We calculated the density and volume per atom of 8 crystals that contain tellurium with PBEsol, using VASP, and the results are listed below. The mean atomic mass does not come out of the calculations but follows from the chemical formula.

| crystal | structure | mean atomic mass (u) | density (g/cm³) | volume per atom (Å³) |
|---|---|---|---|---|
| BiTe | P6_3/mmc | 168.29 | 6.9 | 40.22 |
| BiTeI | P3m1 | 154.49 | 6.9 | 37.28 |
| ZnCd2Te3 | P3m1 | 112.17 | 5.8 | 32.11 |
| HgTe | P3_121 | 164.09 | 9.1 | 29.93 |
| ScAgTe2 | R-3m | 102.01 | 6.6 | 25.58 |
| MoTe2 | R3m | 117.05 | 7.8 | 24.88 |
| PtTeSe3 | cubic perovskite | 111.92 | 8.0 | 23.24 |
| NiTeSe | P3m1 | 88.42 | 7.6 | 19.34 |

The largest volume per atom in the table belongs to BiTe (40.22 Å³). The smallest volume per atom belongs to NiTeSe (19.34 Å³). On the whole, a higher mean atomic mass goes with a larger volume per atom in this table. Expect some exceptions. The tendency does not hold for HgTe and BiTeI. The mean atomic mass of HgTe is 164.09 u and that of BiTeI is 154.49 u, but the volume per atom of HgTe (29.93 Å³) is smaller than that of BiTeI (37.28 Å³). ZnCd2Te3 and PtTeSe3 almost match in mean atomic mass, at 112.17 u and 111.92 u, but differ clearly in volume per atom, at 32.11 Å³ and 23.24 Å³.